The table below lists the volume per atom, formation energy and maximum atomic spin moment of 9 crystals that contain manganese. I calculated all values with PBE in VASP 6.6.1.

```
crystal	volume per atom (Å³)	formation energy (eV/atom)	max. spin moment of an atom (μB)
La2MnSi3 (P6/mmm)	21.8	-0.627	3.0
Mn4Co4Si3Sn (Pm)	12.9	-0.274	3.1
Ta3Mn8Al (P3m1)	12.8	-0.234	1.0
Mn23B3C3 (R3m)	9.8	-0.149	2.2
Mn5AlNi3Mo3 (P3m1)	12.3	-0.092	0.8
Sc6Mn16Pd7 (Fm-3m)	16.3	-0.070	3.5
La2Mn17C2 (C2/m)	12.9	0.013	2.7
Y3Mn6Pb5 (Immm)	21.4	0.050	2.8
Li3Mn14Ag (Cm)	12.7	0.346	3.2
```

The highest formation energy in the table belongs to Li3Mn14Ag, at 0.346 eV/atom, and the lowest to La2MnSi3, at -0.627 eV/atom. I looked for a link between the maximum atomic spin moment and the formation energy in these crystals and did not find a clear one.